**Lattice parameter a, maximum zone-centre phonon frequency without LO shift and minimum optical phonon frequency in a set of crystals of the Cu3Au type that contain palladium**

Calculations with MACE-MPA-0, performed in MACE 0.3.16, provide the lattice parameter a, maximum zone-centre phonon frequency without LO shift and minimum optical phonon frequency of the 10 crystals of the Cu3Au type that contain palladium tabulated below.

| crystal | a (Å) | max. phonon at Γ, no LO shift (cm⁻¹) | min. optical phonon at Γ (cm⁻¹) |
|---|---|---|---|
| LaPd3 | 4.251 | 128.3 | 78.4 |
| Au3Pd | 4.109 | 151.6 | 86.0 |
| Ag3Pd | 4.101 | 162.1 | 106.7 |
| ScPd3 | 4.034 | 193.3 | 124.2 |
| MgPd3 | 3.990 | 229.3 | 113.8 |
| TiPd3 | 3.926 | 215.4 | 146.2 |
| Pd3Ru | 3.906 | 188.5 | 118.3 |
| Fe3Pd | 3.732 | 195.0 | 125.5 |
| Cu3Pd | 3.725 | 226.2 | 138.2 |
| Ni3Pd | 3.647 | 240.9 | 149.7 |

Among the entries, LaPd3 has the largest lattice parameter a, at 4.251 Å, and Ni3Pd has the smallest lattice parameter a, at 3.647 Å. In general, the minimum optical phonon frequency is lower where the lattice parameter a is larger. Against this tendency, TiPd3 has a larger lattice parameter a than Fe3Pd (3.926 Å and 3.732 Å) but a higher minimum optical phonon frequency (146.2 cm⁻¹ and 125.5 cm⁻¹). The series Cu3Pd 3.725 Å, Ag3Pd 4.101 Å, Au3Pd 4.109 Å replaces one element by successive members further down the same group. The lattice parameter a increases with every step.